# Distance to the site's neighbours and density of states near the Fermi level in point defects in crystals that contain titanium

This table gives calculated distance to the site's neighbours and density of states near the Fermi level of 14 point defects in crystals that contain titanium. The calculations were done with rVV10 in the unnamed plane-wave code.

```
crystal      crystal structure                      defect  mean distance to neighbours (Å)  DOS within 0.4 eV of the Fermi level (states/eV per atom)
TiS2                 CdI2 type   V-doped, cell of 27 atoms                           2.4059                                                      0.332
TiPt2SnSe8                P3m1  Ga-doped, cell of 48 atoms                           2.6559                                                      0.333
TiSe2                CdI2 type                      25% Hf                           2.6704                                                      0.353
TiNb2PtS8                 P3m1  Hf-doped, cell of 48 atoms                           2.5496                                                      0.394
TiMoTe4                  P-6m2                       25% V                           2.7566                                                      0.412
TiWMo2Te8                 Imm2  As-doped, cell of 24 atoms                           2.5424                                                      0.419
ZrTiSe4                   P2/m  Bi-doped, cell of 24 atoms                           3.0188                                                      0.433
TiTe2                CdI2 type  Zr-doped, cell of 27 atoms                           2.8955                                                      0.562
Zr2TiWTe8                  P-1  Sc-doped, cell of 36 atoms                           2.8931                                                      0.564
TiVP2Te6                    C2                      25% Se                           2.3767                                                      0.610
TiMo3Te2Se6               Imm2  As-doped, cell of 24 atoms                           2.5634                                                      0.634
Ti2Te2C                 I4/mmm   P-doped, cell of 25 atoms                           2.4854                                                      0.636
Ti4Te3Se3S2               P3m1                      25% Sb                           2.7942                                                      0.696
TiNbSe                  P4/nmm   P-doped, cell of 24 atoms                           2.5304                                                      0.710
```

Knowing the distance to the site's neighbours of a crystal in this table says little about its density of states near the Fermi level. The 8 crystals that contain tellurium have a mean density of states near the Fermi level of 0.567 states/eV per atom, the others one of 0.426 states/eV per atom. At 0.710 states/eV per atom, the density of states near the Fermi level of P-doped TiNbSe is the highest in the table. At 0.332 states/eV per atom, that of V-doped TiS2 is the lowest.